Calculated volume per atom, Debye temperature and Poisson's ratio of crystals that contain zinc

Calculations with PET-OMAD-S+D3(BJ) in UPET 0.3.1 gave the volume per atom, Debye temperature and Poisson's ratio shown here. The set covers 12 crystals that contain zinc.

| crystal | structure | volume per atom (Å³) | elastic Debye temperature (K) | Poisson's ratio |
|---|---|---|---|---|
| ZnIn2Se4 | Aem2 | 25.112 | 218 | 0.275 |
| Mg3ZnCd4S8 | Pm | 22.513 | 246 | 0.380 |
| Zn5Te2Se2S | R3m | 23.107 | 254 | 0.318 |
| Zn5Te2Se2S | Imm2 | 23.064 | 256 | 0.316 |
| Zn3AlGaN4 | Cc | 13.839 | 342 | 0.374 |
| MgZnCd2Se4 | Amm2 | 25.268 | 202 | 0.368 |
| ZnCd3Se4 | Pc | 25.735 | 190 | 0.373 |
| Zn7Se3S4 | R3m | 19.917 | 309 | 0.318 |
| ZnCd2S3 | Imm2 | 22.094 | 247 | 0.365 |
| ZnSiAsP | P-4 | 19.410 | 411 | 0.268 |
| Mg5ZnAl4N8 | P1 | 10.534 | 719 | 0.257 |
| ZnCd2Se3 | Imm2 | 25.243 | 200 | 0.363 |

A higher Debye temperature usually goes with a smaller volume per atom in this table. The trend fails for Zn5Te2Se2S (R3m) against Mg3ZnCd4S8. Debye temperature: 254 K and 246 K. Volume per atom: 23.107 Å³ and 22.513 Å³. The volume per atom of Zn5Te2Se2S (R3m) is larger despite the higher Debye temperature. Of all entries, Mg5ZnAl4N8 shows the highest Debye temperature, 719 K. At the other end is ZnCd3Se4, with 190 K. Calculations of this kind do not show whether all of these crystals can be made. Some of them exist only on paper.